## Computed minimum direct gap and formation energy of crystals that contain hydrogen

For 13 crystals that contain hydrogen, minimum direct gap and formation energy were calculated with PBE in VASP and are given in the table. Unlike the other columns, the mean atomic mass followed directly from the formula.

```
crystal    structure  minimum direct gap (eV)  mean atomic mass (u)  formation energy (eV/atom)
KCuTe2H2          Pm                    0.935                 59.98                     -0.1694
CaGaSnH         P3m1                    0.715                 57.38                     -0.3734
NaAgH2S2        Pccm                    1.986                 32.83                     -0.3788
Na2H2NCl          Pm                    1.837                 16.24                     -0.5129
BaTiH2S2        Pmm2                    0.665                 41.89                     -0.8982
CsCuH4SO5         Cm                    2.589                 26.05                     -1.1129
NbSbH2O6         R-3                    2.625                 31.27                     -1.4598
Cs4HI2F         Cmmm                    3.186                100.68                     -1.4642
LiHO          Pmc2_1                    4.576                  7.98                     -1.5618
Na3NbH6O7         R3                    4.785                 16.47                     -1.6095
RbPH2O4       P2_1/c                    5.156                 22.81                     -1.8528
RbPH2O4         Fdd2                    5.183                 22.81                     -1.8568
Ta2AgHO6          R3                    2.400                 56.68                     -1.8859
```

The minimum direct gap ranged from 0.665 eV for BaTiH2S2 to 5.183 eV for RbPH2O4 (Fdd2). A tendency showed between formation energy and minimum direct gap: as one rose, the other mostly fell. LiHO and Ta2AgHO6 did not fit the tendency. LiHO had the higher formation energy, -1.5618 eV/atom against -1.8859 eV/atom, and still the larger minimum direct gap, 4.576 eV against 2.400 eV. Another exception was found for KCuTe2H2 and BaTiH2S2. The formation energy of KCuTe2H2 was higher (-0.1694 eV/atom against -0.8982 eV/atom for BaTiH2S2), but its minimum direct gap of 0.935 eV was larger than the 0.665 eV of BaTiH2S2. RbPH2O4 (Fdd2) and Ta2AgHO6 had nearly the same formation energy (-1.8568 eV/atom and -1.8859 eV/atom) but clearly different minimum direct gap: 5.183 eV against 2.400 eV.